The table lists transverse speed of sound, lattice parameter a, lattice parameter b and density for 11 crystals of space group Immm that contain nitrogen. We compute all values with PET-OMat-S in UPET 0.3.1.

| crystal | transverse speed of sound (km/s) | a (Å) | b (Å) | density (g/cm³) |
|---|---|---|---|---|
| Hf3Ti3Cr2N8 | 3.76 | 4.37 | 4.37 | 9.0 |
| Hf3C2N | 3.71 | 3.26 | 4.61 | 13.0 |
| Hf2InN3 | 2.81 | 3.23 | 4.58 | 11.6 |
| Zr3Hf2N5 | 3.67 | 3.23 | 4.57 | 9.7 |
| Zr2Hf2TiN5 | 3.76 | 3.20 | 4.52 | 9.5 |
| Hf3V2N5 | 3.36 | 3.16 | 4.43 | 11.0 |
| Zr3Ti2N5 | 4.56 | 3.16 | 4.49 | 6.5 |
| ZrTi2N3 | 4.76 | 3.10 | 4.39 | 6.0 |
| Ti2NbN3 | 4.70 | 3.05 | 4.33 | 6.3 |
| Ti2CrN3 | 4.84 | 2.98 | 4.21 | 5.6 |
| V3CN2 | 4.88 | 2.93 | 4.10 | 6.0 |

The transverse speed of sound and the density tend to move in opposite directions: a higher transverse speed of sound usually comes with a lower density. Hf3C2N and Hf3V2N5 do not fit the tendency. With the higher transverse speed of sound (3.71 km/s against 3.36 km/s), Hf3C2N still has the higher density (13.0 g/cm³ against 11.0 g/cm³). Hf3C2N matches Zr2Hf2TiN5 closely in transverse speed of sound (3.71 km/s against 3.76 km/s) but not in density, where it has 13.0 g/cm³ against 9.5 g/cm³.